### Computed formation energy, Poisson's ratio and transverse speed of sound for crystals of space group Pmm2

Listed below are the formation energy, Poisson's ratio and transverse speed of sound of 9 crystals of space group Pmm2. All values were calculated with MACE-MPA-0 in MACE 0.3.16.

| crystal | formation energy (eV/atom) | Poisson's ratio | transverse speed of sound (km/s) |
|---|---|---|---|
| In4SbAsN2 | 0.1317 | 0.386 | 1.638 |
| Si11Ge | 0.0037 | 0.261 | 4.341 |
| HfAg5Sn2 | −0.0289 | 0.406 | 1.260 |
| Al2Ni6BiSb | −0.1243 | 0.342 | 2.336 |
| CrMo7N8 | −0.4087 | 0.284 | 4.778 |
| Hf2TiNbSi8 | −0.5353 | 0.236 | 3.955 |
| SrHgPCl | −1.0184 | 0.314 | 1.392 |
| KNb2BiO6 | −2.2180 | 0.297 | 2.914 |
| ZrHf2TaO8 | −3.3912 | 0.413 | 2.097 |

The formation energy and the Poisson's ratio show no clear relation in this table. In4SbAsN2 has the highest formation energy in the table (0.1317 eV/atom), and ZrHf2TaO8 has the lowest formation energy (−3.3912 eV/atom).

Calculations of this kind do not establish that each of these crystals can be prepared, and some are purely hypothetical.